### Table of band gaps: crystals that contain indium

Below are calculated values of the band gaps for 9 crystals that contain indium. The method throughout was LDA, run in GPAW 26.7.0. Before these calculations, all structures were relaxed with r2SCAN+D3(BJ). The mean atomic mass is not a calculated result. It follows directly from the formula.

```
crystal       structure  band gap (eV)  mean atomic mass (u)
In5SbTe7Se2        P3m1          0.000                   116
Ga6In2Te3Se5       P3m1          0.288                    89
In6TeSe2S3           Cm          0.335                    89
In4TeSeS2            Cm          0.395                    91
Ga3InSe4           P3m1          0.478                    80
MgIn2S4          P6_3mc          0.501                    55
Ga5In3Se6S2        P3m1          0.583                    77
GaIn3S4              Pm          0.678                    68
AlInSe2              Cm          1.058                    75
```

Of the crystals listed, AlInSe2 has the largest band gap, at 1.058 eV, whilst In5SbTe7Se2 has the smallest, at 0.000 eV. Mean atomic mass and band gap broadly run against each other here: a higher mean atomic mass usually comes with a smaller band gap. Compare AlInSe2 and MgIn2S4. Although AlInSe2 has the higher mean atomic mass (75 u, with 55 u for MgIn2S4), its band gap is larger, at 1.058 eV against 0.501 eV. The 4 crystals that contain tellurium have a mean band gap of 0.255 eV, against 0.660 eV for the others. As is usual with LDA, the band gaps here are likely smaller than measured ones.